Using MACE at the MACE-MPA-0 level, we calculated the change in volume per atom and distance to the site's neighbours of 10 point defects in crystals that contain bismuth. The results are tabulated below.

| crystal | crystal structure | defect | change in volume (%) | mean distance to neighbours (Å) |
|---|---|---|---|---|
| Au2Bi | cubic Laves | 25% Cd | 2.058 | 2.913 |
| Mg2BiAsO6 | Cmcm | Cl-doped, cell of 40 atoms | 1.928 | 2.628 |
| InBBiAs | R3m | 25% Se | 0.702 | 2.407 |
| Ca4BiAs | I4mm | Ni-doped, cell of 30 atoms | 0.377 | 3.158 |
| Nb3Bi | Pm-3n | Pb-doped, cell of 32 atoms | 0.182 | 3.014 |
| Ag3BiTe4 | C2/m | Sb-doped, cell of 24 atoms | −0.205 | 3.034 |
| KBiTe2 | R-3m | As-doped, −0.8% biaxial strain in the (0001) plane, cell of 28 atoms | −0.460 | 3.246 |
| Gd2BiO2 | I4/mmm | 10% F | −0.516 | 2.400 |
| La4Bi3 | I-43d | Y-doped, cell of 28 atoms | −0.942 | 3.506 |
| InAu2SnBi2 | R3m | 12.5% As | −1.935 | 2.803 |

Of the crystals listed, Au2Bi with 25% Cd has the largest change in volume per atom (2.058 %) and InAu2SnBi2 with 12.5% As the smallest (−1.935 %). The distance to the site's neighbours does not appear to follow the change in volume per atom in any consistent way here. Averaged over the 3 crystals that contain arsenic, the change in volume per atom is 1.002 %. The remaining crystals average −0.260 %.